The unnamed code was used to calculate the density of states near the Fermi level, change in volume per atom and distance to the site's neighbours of 6 germanium-doped crystals that contain platinum with HSE06, and the results were entered in the table.

| crystal | crystal structure | defect | DOS within 0.4 eV of the Fermi level (states/eV per atom) | change in volume (%) | mean distance to neighbours (Å) |
|---|---|---|---|---|---|
| AlPt | P2_13 | Ge-doped, cell of 32 atoms | 0.08 | 0.32 | 2.611 |
| In2Pt | antifluorite | Ge-doped, cell of 24 atoms | 0.36 | -1.19 | 2.649 |
| LaGa2PtIr | Cmme | Ge-doped, cell of 30 atoms | 0.42 | -0.22 | 2.465 |
| AlPt3 | Cu3Au type | Ge-doped, cell of 32 atoms | 0.47 | 0.35 | 2.765 |
| ScInPdPt | F-43m | Ge-doped, cell of 32 atoms | 0.37 | -1.00 | 2.740 |
| InPt7 | Fm-3m | Ge-doped, cell of 32 atoms | 0.79 | -0.73 | 2.770 |

The crystals with the higher density of states near the Fermi level generally also had the larger distance to the site's neighbours. Not every crystal followed this tendency. Ge-doped LaGa2PtIr, with a density of states near the Fermi level of 0.42 states/eV per atom, had a higher density of states near the Fermi level than Ge-doped In2Pt (0.36 states/eV per atom), yet its distance to the site's neighbours of 2.465 Å was smaller than the 2.649 Å of Ge-doped In2Pt. The highest density of states near the Fermi level was calculated for Ge-doped InPt7, at 0.79 states/eV per atom, and the lowest density of states near the Fermi level for Ge-doped AlPt, at 0.08 states/eV per atom.